Calculations with LDA in GPAW 26.7.0 provided the density, formation energy and volume per atom of the 14 crystals of space group Cm in the table. Mean atomic masses were computed from the formula of each crystal and are not results of the calculations.

```
crystal     density (g/cm³)  formation energy (eV/atom)  mean atomic mass (u)  volume per atom (Å³)
ZrHfTi2N4             8.494                     -2.1210                 52.68                  10.3
NbSiC2                5.411                      0.0496                 36.25                  11.1
MgZnO2                4.455                     -2.3178                 30.42                  11.3
TaSiGe               10.488                     -0.3672                 93.89                  14.9
SiGe6C3               5.541                      0.4461                 49.99                  15.0
TaNbP2                9.150                     -1.0894                 83.95                  15.2
Ga4SbAsP2             4.989                     -0.2521                 67.19                  22.4
ZnInCuSe3             5.867                     -0.4842                 80.11                  22.7
Ga2SbP                5.141                     -0.1920                 73.05                  23.6
Ge5Te4S               6.262                     -0.1385                 90.56                  24.0
Si5Ge3Sn4             4.331                      0.1818                 69.43                  26.6
AlGa2InSb4            5.479                     -0.1254                 96.04                  29.1
Cd2TeSe               6.033                     -0.4355                107.85                  29.7
AlIn5Sb5P             5.582                     -0.1011                103.40                  30.8
```

AlIn5Sb5P has the largest volume per atom of all entries, 30.8 Å³, while ZrHfTi2N4 has the smallest volume per atom, 10.3 Å³. In general, the mean atomic mass is higher where the volume per atom is larger. An exception is Si5Ge3Sn4: its volume per atom is larger than that of TaSiGe (26.6 Å³ against 14.9 Å³), yet its mean atomic mass is lower (69.43 u against 93.89 u).

Volumes calculated with LDA tend to fall slightly below measured values, so the densities are slightly overestimated. Whether each of these crystals can be made is not determined by these calculations, and some are known only on paper.